### Table: band gaps of crystals of space group Ama2

Listed below are the band gaps of 11 crystals of space group Ama2, as calculated with PBE in GPAW with local orbitals. No calculation is involved in the mean atomic mass. It is fixed by the formula.

| crystal | band gap (eV) | mean atomic mass (u) |
|---|---|---|
| CaMgO2 | 3.060 | 24.10 |
| MgCoO2 | 0.247 | 28.81 |
| MgCuO2 | 0.000 | 29.96 |
| MgZnO2 | 1.844 | 30.42 |
| MgSnO2 | 1.075 | 43.75 |
| KNbCu2Se4 | 1.400 | 71.87 |
| SnPb2S4 | 1.703 | 94.48 |
| MgZnCd2Te4 | 0.989 | 103.11 |
| GaInAg2Te4 | 0.000 | 113.84 |
| SnPb2Se4 | 1.255 | 121.28 |
| SnPb2Te4 | 0.583 | 149.07 |

The band gap does not follow the mean atomic mass in any clear way in this set. Going down the group in the series SnPb2S4 1.703 eV, SnPb2Se4 1.255 eV, SnPb2Te4 0.583 eV, the band gap falls at every step. MgCuO2 has a mean atomic mass of 29.96 u and MgZnO2 one of 30.42 u, nearly the same. The band gap, however, comes out as 0.000 eV for MgCuO2 and 1.844 eV for MgZnO2. Averaged over the 3 crystals that contain tellurium, the band gap is 0.524 eV. For the remaining crystals the mean is 1.323 eV.

Measured band gaps are usually larger than those calculated with PBE. Bear in mind that some of these crystals exist only on paper, and calculations like these don't show which ones can be made.